We look at 9 crystals that contain vanadium. Their net spin moment per atom, degree of spin polarisation near the Fermi level and density of states near the Fermi level were calculated with LDA. The code was GPAW. Geometry: relaxed with PBEsol before the calculations shown here. Calculations of this kind leave one question open: can all these crystals be made? Some exist only on paper.

\begin{tabular}{lrrr}
\hline
crystal & net moment per atom (μB) & degree of spin polarisation (\%) & DOS within 0.2 eV of the Fermi level (states/eV per atom) \\
\hline
ScVZn2 (P4/mmm) & 0.2 & 6.9 & 1.07 \\
BaVS3 (P6\_3/mmc) & 0.1 & 80.3 & 0.73 \\
Ba2VMnO6 (Pmm2) & 0.3 & 4.1 & 0.23 \\
V2NiPtSi2 (R3m) & 0.3 & 75.6 & 1.02 \\
KVSe2 (R3m) & 0.5 & 100.0 & 1.07 \\
VNi2Sn (Heusler) & 0.1 & 43.6 & 1.12 \\
Ba2TaVO6 (P4/mmm) & 0.1 & 30.4 & 0.30 \\
Mg4VN4 (P-43m) & 0.1 & 93.5 & 0.37 \\
HfVSe4 (Cmmm) & 0.2 & 81.4 & 0.67 \\
\hline
\end{tabular}

The density of states near the Fermi level ranges from 0.23 states/eV per atom for Ba2VMnO6 to 1.12 states/eV per atom for VNi2Sn. Knowing the degree of spin polarisation near the Fermi level of a crystal here does not help to guess its density of states near the Fermi level.